Calculated band gap and net spin moment per atom of crystals that contain iron

The table lists the band gap and net spin moment per atom of 13 crystals that contain iron, which we calculate with HSE06 in VASP. These calculations start from structures that we relax beforehand with PBEsol. The column of mean atomic masses needs no calculation, since the formula fixes it.

| crystal | mean atomic mass (u) | band gap (eV) | net moment per atom (μB) |
|---|---|---|---|
| Fe2Ni2Pt5Si (P4/mmm) | 123 | 0.0 | 1.04 |
| La2ScFeO6 (P4/mmm) | 47 | 0.0 | 0.30 |
| Fe2SbSe (P-6m2) | 78 | 0.0 | 1.14 |
| TlFe3Te3 (P6_3/m) | 108 | 0.0 | 1.11 |
| Al4FeHgSe8 (F-43m) | 71 | 2.0 | 0.29 |
| LaFeSb2O6 (R3) | 53 | 2.6 | 0.50 |
| NbFeO4 (I-4m2) | 35 | 2.7 | 0.00 |
| AlFe2BiO6 (R3) | 44 | 2.7 | 0.00 |
| ScFeBiSbO6 (R3) | 53 | 3.0 | 0.50 |
| FeHO2 (C2/c) | 22 | 3.2 | 0.00 |
| LaScFeBiO6 (R3) | 54 | 3.4 | 0.50 |
| LiFePO4 (Pnma) | 23 | 4.1 | 0.57 |
| RbFeF4 (P4/mmm) | 36 | 4.8 | 0.00 |

Crystals with a higher mean atomic mass mostly have a larger net spin moment per atom as well. Al4FeHgSe8 and LiFePO4 go against this tendency: Al4FeHgSe8 has the higher mean atomic mass (71 u against 23 u), yet its net spin moment per atom is smaller, 0.29 μB against 0.57 μB. Among the crystals that contain oxygen, 8 in all, the mean net spin moment per atom is 0.30 μB. For the rest it is 0.72 μB.